Density and volume per atom of crystals of two elements

Calculations with r2SCAN+SOC, run in the unnamed plane-wave code, supplied the density and volume per atom of the 18 crystals of two elements collected in the table below. One column stands apart: the mean atomic mass is read off the formula, not obtained from the calculations.

```
crystal,density (g/cm³),volume per atom (Å³),mean atomic mass (u)
KBr (rock salt),2.75,35.9,60
ZrS2 (CdI2 type),3.62,23.8,52
NaI (rock salt),3.68,33.8,75
CsCl (CsCl type),3.94,35.5,84
CsBr (CsCl type),4.38,40.4,106
InP (wurtzite),4.71,25.7,73
BaTe (rock salt),4.99,44.0,132
BeTe (zinc blende),5.01,22.6,68
BAs (zinc blende),5.20,13.7,43
GaAs (zinc blende),5.28,22.7,72
GaSb (zinc blende),5.52,28.8,96
BaO (rock salt),5.98,21.3,77
ZrO2 (P4_2/nmc),6.04,11.3,41
GaN (zinc blende),6.11,11.4,42
ZrO2 (fluorite),6.21,11.0,41
SnTe (rock salt),6.32,32.3,123
CdF2 (fluorite),6.39,13.0,50
In2O3 (R-3c),7.23,12.8,56
```

Broadly speaking, a higher density goes hand in hand with a smaller volume per atom in this table. The trend does not always hold. SnTe has a higher density than BAs (6.32 g/cm³ against 5.20 g/cm³), yet its volume per atom is larger: 32.3 Å³ compared with 13.7 Å³. Although SnTe has the larger volume per atom, it is still denser than BAs. The reason is simply that its atoms are heavier, with an average mass of 123 u compared with 43 u.